Computed densities for a set of crystals that contain copper

We calculate the densities of 14 crystals that contain copper with PBEsol, using Quantum ESPRESSO 7.5, and collect the results in the table below. The formula alone fixes the mean atomic mass, so this column does not come from the calculations.

```
crystal	structure	density (g/cm³)	mean atomic mass (u)
KCuH2O2	Pm	3.27	22.78
MgCuF3	cubic perovskite	4.22	28.97
MgCu	P4mm	4.72	43.93
ScCuSi	P-62m	5.04	45.53
K2CuSbCl6	Fm-3m	3.04	47.62
CdCu2SnO4	C2/m	6.32	52.78
Al2NiCuRu2	P4mm	8.40	63.06
Ti3Cu7Mo3	R3m	8.52	67.41
Co3Cu3Sb2	P4mm	9.68	76.37
VCuI2F	P2/m	5.76	77.46
CuAg2SbSe4	Amm2	6.42	89.62
HfAlCu	half-Heusler	8.59	89.67
Al4CuPt2Ir	Cmmm	11.40	94.23
ZnCu2PbTe4	I-42m	6.55	113.76
```

Of all entries, Al4CuPt2Ir shows the highest density (11.40 g/cm³) and K2CuSbCl6 the lowest (3.04 g/cm³). In general, a higher density goes with a higher mean atomic mass in this table. Compare Co3Cu3Sb2 and ZnCu2PbTe4: the density is 9.68 g/cm³ for Co3Cu3Sb2 and 6.55 g/cm³ for ZnCu2PbTe4, while the mean atomic mass is 76.37 u and 113.76 u. So Co3Cu3Sb2 has the higher density but a lower mean atomic mass. The larger volume per atom of ZnCu2PbTe4 explains why it is less dense than Co3Cu3Sb2 despite its heavier atoms. Each atom of ZnCu2PbTe4 occupies 28.8 Å³, compared with 13.1 Å³ in Co3Cu3Sb2. Compare Al2NiCuRu2 and VCuI2F as well. Of the two, Al2NiCuRu2 shows the higher density, 8.40 g/cm³ against 5.76 g/cm³, and still its mean atomic mass of 63.06 u is lower than the 77.46 u of VCuI2F. VCuI2F has the heavier atoms but a lower density than Al2NiCuRu2. The reason is the volume per atom, which is 22.3 Å³ for VCuI2F and 12.5 Å³ for Al2NiCuRu2. The mean density is 9.46 g/cm³ for the 3 crystals that contain aluminium and 5.78 g/cm³ for the rest. CdCu2SnO4 (6.32 g/cm³) and CuAg2SbSe4 (6.42 g/cm³) hardly differ in density. Their mean atomic mass values, 52.78 u and 89.62 u, differ clearly.